Computed values for films with (001) faces: ionisation energy, mean nearest-neighbour distance and band gap

Calculations with WC in SIESTA give the ionisation energy, mean nearest-neighbour distance and band gap for each of the 10 films with (001) faces in the table.

| crystal | crystal structure | film | ionisation energy (eV) | mean nearest-neighbour distance (Å) | band gap (eV) |
|---|---|---|---|---|---|
| CO2(001) | P4_12_12 | 12.7 Å | 8.831 | 1.355 | 5.28 |
| LaNbO4(001) | I4_1/a | 5.7 Å | 6.622 | 1.951 | 4.01 |
| LiAlO2(001) | P4_12_12 | 9.4 Å | 6.359 | 1.781 | 3.75 |
| WPbO4(001) | I4_1/a | 11.9 Å | 6.978 | 1.923 | 2.93 |
| BaO(001) | rock salt | 11.0 Å | 2.439 | 2.564 | 2.13 |
| Mg3Ge2O5(001) | – | 10 Å, Ge at the surface | 5.007 | 2.076 | 1.98 |
| Ta3N5(001) | Cmcm | 10.2 Å | 4.597 | 1.951 | 1.12 |
| PbTe(001) | rock salt | 16.1 Å | 4.656 | 3.139 | 0.85 |
| PbSe(001) | – | 9 Å, Pb at the surface | 4.538 | 2.990 | 0.79 |
| PbS(001) | rock salt | 15.0 Å | 4.330 | 2.858 | 0.74 |

Crystals with a larger band gap tend to have a higher ionisation energy as well, though not without exception. Not every pair follows the tendency. BaO(001) has the larger band gap (2.13 eV, compared with 0.85 eV for PbTe(001)), yet its ionisation energy is lower (2.439 eV, compared with 4.656 eV).